## Calculated surface energy and mean nearest-neighbour distance of films that contain boron

For 11 films that contain boron I calculated the surface energy and mean nearest-neighbour distance with PET-OMat-S, running the calculations in UPET 0.3.1. The table lists the results.

| crystal | crystal structure | film | surface energy (J/m²) | mean nearest-neighbour distance (Å) |
|---|---|---|---|---|
| RuOsB4(110) | Pmm2 | 4.9 Å | 1.852 | 1.855 |
| CrAlB3(010) | Cm | 5.9 Å | 2.312 | 1.879 |
| FeB(001) | Cmcm | 8.8 Å | 3.032 | 1.942 |
| NbB2(10-11) | P6/mmm | 16.6 Å | 1.874 | 1.990 |
| FeNiB(010) | Ima2 | 7.5 Å | 2.856 | 2.021 |
| CoW2B2(100) | Immm | 4.7 Å | 3.990 | 2.052 |
| B2SbAs(11-20) | R3m | 7.1 Å | 1.172 | 2.100 |
| In2B(001) | Pnnm | 3.8 Å | 0.465 | 2.234 |
| Al2BAs3(11-20) | P3m1 | 7.7 Å | 0.533 | 2.258 |
| AlGaBAs3(11-20) | P3m1 | 9.6 Å | 0.437 | 2.265 |
| AlInB2Sb4(010) | Cm | 6.1 Å | 0.215 | 2.291 |

The surface energy and the mean nearest-neighbour distance tend to run against each other: where the surface energy is higher, the mean nearest-neighbour distance is mostly smaller. CoW2B2(100) has a higher surface energy than RuOsB4(110) (3.990 J/m² against 1.852 J/m²), yet its mean nearest-neighbour distance is larger (2.052 Å against 1.855 Å). I find the largest mean nearest-neighbour distance for AlInB2Sb4(010) (2.291 Å) and the smallest mean nearest-neighbour distance for RuOsB4(110) (1.855 Å).